Computed density of states near the Fermi level and work function for a set of films with (111) faces

Listed: density of states near the Fermi level and work function of 6 films with (111) faces. All values were calculated with PBEsol in PySCF 2.15.1. Prior to these calculations, all structures had been relaxed with PBE.

```
crystal,crystal structure,film,DOS within 0.2 eV of the Fermi level (states/eV per atom),work function (eV)
PtSn2(111),fluorite,3.8 Å,0.7,4.2
Pd(111),fcc,11.4 Å,2.3,5.2
Au(111),–,"12 Å, Au at the surface",0.3,5.3
Ru(111),fcc,6.6 Å,1.0,5.4
PdPt3(111),Cu3Au type,11.4 Å,2.0,5.7
Au3Pt2(111),–,"12 Å, Pt at the surface",0.6,6.0
```

Pd(111) has the highest density of states near the Fermi level (2.3 states/eV per atom) and Au(111) the lowest density of states near the Fermi level (0.3 states/eV per atom). The density of states near the Fermi level does not follow the work function in any clear way here.